Calculated band gap and electron affinity for sheets that contain bromine

Below you will find 8 sheets that contain bromine with their band gap and electron affinity, all of them computed with r2SCAN+rVV10 in VASP.

| crystal | form | band gap (eV) | electron affinity (eV) |
|---|---|---|---|
| CdBr2 | single layer | 3.9 | 3.64 |
| PbBr2 | single layer | 3.2 | 4.06 |
| Bi2BrClO2 | single layer | 3.0 | 4.63 |
| CrBr3 | 2 layers | 2.0 | 4.87 |
| NiBr2 | 2 layers | 1.7 | 4.93 |
| MoTe4Br | 2 layers | 1.2 | 4.00 |
| CrSBr | single layer | 1.0 | 5.53 |
| CrCoS2Br2 | 2 layers | 0.5 | 5.73 |

There is a general tendency for the electron affinity to fall as the band gap rises, though not in every case. Compare Bi2BrClO2 and MoTe4Br: the band gap is larger for Bi2BrClO2 (3.0 eV, against 1.2 eV), but the electron affinity is larger (4.63 eV, against 4.00 eV). The electron affinity ranges from 3.64 eV for CdBr2 to 5.73 eV for CrCoS2Br2.